On the density of states near the Fermi level and Fermi velocity of crystals of space group C2/m

For 15 crystals of space group C2/m I calculated the density of states near the Fermi level and Fermi velocity with PBE, using SIESTA, and the following table sets out the results.

```
crystal  DOS within 0.2 eV of the Fermi level (states/eV per atom)  mean Fermi velocity (×10⁵ m/s)
MnFe3                                                          1.7                            2.73
CoNi2Pd                                                        1.3                            2.55
CoNi2Rh                                                        1.2                            2.87
RhRu                                                           1.2                            4.96
FePt3                                                          1.1                            3.39
RhIr3                                                          1.0                            5.42
Fe2NiPt                                                        0.9                            3.16
V2H                                                            0.7                            3.35
InCuTe2                                                        0.7                            5.65
Ti2SiGe                                                        0.6                            3.24
Na                                                             0.5                           10.56
Al3Ga                                                          0.4                           12.43
Mg2PdPt                                                        0.4                            7.43
MgZn                                                           0.3                           11.17
GaAuS2                                                         0.3                            5.18
```

I find the highest Fermi velocity for Al3Ga, at 12.43 ×10⁵ m/s, and the lowest for CoNi2Pd, at 2.55 ×10⁵ m/s. On the whole, crystals with a higher density of states near the Fermi level have a lower Fermi velocity, though the rule is not strict.

Not every pair fits. For RhIr3 and Ti2SiGe the density of states near the Fermi level is 1.0 states/eV per atom and 0.6 states/eV per atom, the Fermi velocity 5.42 ×10⁵ m/s and 3.24 ×10⁵ m/s, so RhIr3 has the higher Fermi velocity in spite of its higher density of states near the Fermi level. Splitting the table into the 3 crystals that contain nickel and the rest, I find mean values of Fermi velocity of 2.86 ×10⁵ m/s and 6.29 ×10⁵ m/s.